Tabulated change in volume per atom and distance to the site's neighbours for point defects in crystals that contain oxygen

The following table gives the calculated change in volume per atom and distance to the site's neighbours of 15 point defects in crystals that contain oxygen. The calculations were carried out with PET-OMat-S in UPET.

\begin{tabular}{lrrrr}
\hline
crystal & crystal structure & defect & change in volume (\%) & mean distance to neighbours (Å) \\
\hline
MnSi2O5 & C2/c & Al-doped, cell of 32 atoms & 3.0 & 1.75 \\
AgSbO3 & Fd-3m & P-doped, cell of 40 atoms & -4.2 & 1.75 \\
SiO2 & P4\_2/mnm & Li-doped, cell of 24 atoms & 2.6 & 1.94 \\
MgZn2O3 & Cm & N-doped, cell of 36 atoms & 0.2 & 1.97 \\
GeSnO4 & P-42\_1m & 25\% V & -2.5 & 1.98 \\
HfTi3O8 & Pm & N-doped, cell of 24 atoms & 0.0 & 1.99 \\
VAl3O6 & R3 & Ti-doped, cell of 40 atoms & -0.1 & 2.01 \\
Mg2Zn3O5 & Imm2 & Cu-doped, cell of 30 atoms & -0.2 & 2.01 \\
TiO2 & P4\_2/mnm & 12.5\% Pd & 0.5 & 2.01 \\
RuO2 & I4\_1/amd & 10\% Sb & 1.6 & 2.04 \\
Ta2O5 & Cmmm & 8.33\% Sn & 0.6 & 2.07 \\
Mg2SiO4 & spinel & Cu-doped, cell of 56 atoms & 0.0 & 2.11 \\
FeNi5O6 & C2/m & Li-doped, cell of 24 atoms & -1.0 & 2.18 \\
ZnGaTlO4 & R3m & Au-doped, cell of 28 atoms & 2.7 & 2.18 \\
BaZrO3 & cubic perovskite & 8.33\% As & 10.6 & 2.62 \\
\hline
\end{tabular}

At one end of the range lies BaZrO3 with 8.33% As, with a change in volume per atom of 10.6 %, and at the other end lies P-doped AgSbO3, with a change in volume per atom of -4.2 %. No clear relation between the distance to the site's neighbours and the change in volume per atom can be discerned in this table.